Crystals that contain gallium and their density of states near the Fermi level and maximum atomic spin moment

This section reports the density of states near the Fermi level and maximum atomic spin moment of 6 crystals that contain gallium. The values were computed at the LDA level using GPAW 26.7.0. The structures were not relaxed at the level used here. They were relaxed beforehand with PBE.

```
crystal,structure,DOS within 0.2 eV of the Fermi level (states/eV per atom),max. spin moment of an atom (μB)
Ga2FeAg,Amm2,0.639,2.208
Mn6GaSn,P-6m2,1.564,1.376
Mn3GaN,Pm-3m,0.718,0.972
GaCuO2,P3m1,0.447,0.000
TiAlGa2P4,Pm,0.487,0.000
V3Ga,Pm-3n,1.942,0.000
```

No clear trend connects the density of states near the Fermi level with the maximum atomic spin moment here.